We calculate the mean nearest-neighbour distance and density of 7 crystals of space group I4/mmm that contain bromine with MACE-MPA-0+D3(BJ), using MACE, and collect the results in the table below.

| crystal | mean nearest-neighbour distance (Å) | density (g/cm³) |
|---|---|---|
| Na4BrCl3 | 2.80 | 2.5 |
| Cs2Pb2BrCl5 | 3.09 | 4.1 |
| Cs2Pb2Br5Cl | 3.17 | 4.5 |
| SnBr4 | 2.61 | 4.6 |
| CsAuBr3 | 2.78 | 5.4 |
| YBiSbBrO4 | 2.33 | 7.1 |
| HgBr | 2.60 | 7.4 |

Among the crystals, HgBr reaches the highest density with 7.4 g/cm³, while Na4BrCl3 shows the lowest density with 2.5 g/cm³. Crystals with a higher density mostly have a smaller mean nearest-neighbour distance. A comparison of Cs2Pb2Br5Cl and Na4BrCl3 runs against this tendency. Cs2Pb2Br5Cl has the higher density of the two (4.5 g/cm³ against 2.5 g/cm³), while its mean nearest-neighbour distance (3.17 Å) is larger than that of Na4BrCl3 (2.80 Å).